The following 8 crystals of space group Pm are listed with their volume per atom and density of states near the Fermi level, as calculated in VASP with r2SCAN+D3(BJ).

```
crystal     volume per atom (Å³)  DOS within 0.2 eV of the Fermi level (states/eV per atom)
Ga2In2AsN3                 17.72                                                        0.1
HfPtTeSe3                  24.15                                                        0.1
TiPtTe2Se2                 24.27                                                        0.1
HfSnTe2Se2                 29.51                                                        0.2
Zr2P3I3                    26.77                                                        0.2
TiSnSe3S                   23.59                                                        0.2
TaWS4                      18.55                                                        0.4
ReMoSeS3                   18.31                                                        0.5
```

The largest volume per atom belongs to HfSnTe2Se2, at 29.51 Å³. The smallest belongs to Ga2In2AsN3, at 17.72 Å³. In this table, volume per atom does not follow density of states near the Fermi level in any clear way. The 3 crystals that contain tellurium have a mean volume per atom of 25.98 Å³, the others one of 20.99 Å³.